**Table of Poisson's ratio, Debye temperature, longitudinal speed of sound and shear modulus for crystals that contain oxygen**

Calculations with SevenNet-l3i5 in SevenNet gave the Poisson's ratio, Debye temperature, longitudinal speed of sound and shear modulus of 13 crystals that contain oxygen shown in the table.

| crystal | structure | Poisson's ratio | elastic Debye temperature (K) | longitudinal speed of sound (km/s) | shear modulus (GPa) |
|---|---|---|---|---|---|
| AgReO4 | I4_1/a | 0.43 | 106.5 | 2.16 | 4 |
| La3InO | Pm-3m | 0.37 | 181.0 | 3.58 | 18 |
| Ba2CuO2F | R-3m | 0.37 | 183.4 | 3.43 | 11 |
| HfGeN2O | Cm | 0.29 | 353.7 | 4.90 | 44 |
| TiSiO4 | P2 | 0.36 | 370.8 | 6.11 | 18 |
| ScZnInO4 | R3m | 0.34 | 439.7 | 6.28 | 50 |
| Ca2Nb2O7 | Cmc2_1 | 0.30 | 463.0 | 6.21 | 46 |
| Lu2Si2O7 | C2/m | 0.31 | 469.2 | 6.25 | 67 |
| AlGa3Cu4O8 | C2/m | 0.33 | 475.6 | 6.37 | 58 |
| Ba2TiVO6 | P4/mmm | 0.31 | 477.7 | 6.38 | 68 |
| Mg3GaInO6 | R3m | 0.32 | 495.2 | 6.69 | 51 |
| Hf2SiSnO8 | Pmmn | 0.28 | 551.3 | 6.80 | 107 |
| LaScAl2O6 | Fm-3m | 0.27 | 701.7 | 8.19 | 114 |

Among the crystals listed, Debye temperature is highest for LaScAl2O6 and lowest for AgReO4, with 701.7 K and 106.5 K respectively. Crystals with a higher longitudinal speed of sound tend to have a higher Debye temperature. La3InO and Ba2CuO2F do not follow this tendency. The longitudinal speed of sound of La3InO is higher (3.58 km/s vs. 3.43 km/s), yet its Debye temperature is lower than that of Ba2CuO2F (181.0 K vs. 183.4 K).

The data say nothing about whether the crystals can be prepared. Some of them are purely hypothetical.